The mean nearest-neighbour distance and formation energy of 11 crystals that contain tellurium were obtained from r2SCAN+D3(BJ) calculations run in GPAW 26.7.0, and the results are tabulated here. Some of these crystals exist only on paper, and calculations of this kind could not show whether all of them can be made.

```
crystal      structure  mean nearest-neighbour distance (Å)  formation energy (eV/atom)
In2Te3            R-3m                                 2.93                     -0.3724
In5BiTe9            Cm                                 2.90                     -0.3590
TiPtTe4           P2/m                                 2.71                     -0.5371
Sn2TeSe2S           Pm                                 2.68                     -0.3849
GaInTe2           P3m1                                 2.68                     -0.4233
W4Te5Se3            Pm                                 2.65                     -0.2516
W2TeSe3           P3m1                                 2.56                     -0.4766
Pt5Te3Se6S        P3m1                                 2.55                     -0.4062
Al2TeSe          P-3m1                                 2.55                     -0.5913
Ga2TeSe             Pm                                 2.49                     -0.5429
Zn2Be2TeSe3       Pmm2                                 2.32                     -0.7434
```

Where the formation energy was higher, the mean nearest-neighbour distance was usually larger too. W4Te5Se3 and TiPtTe4 went against this. With a formation energy of -0.2516 eV/atom, W4Te5Se3 exceeded TiPtTe4, at -0.5371 eV/atom, yet the mean nearest-neighbour distance of W4Te5Se3 was 2.65 Å and thus smaller than the 2.71 Å of TiPtTe4. No crystal in the table had a formation energy above that of W4Te5Se3, which was -0.2516 eV/atom, or below that of Zn2Be2TeSe3, which was -0.7434 eV/atom.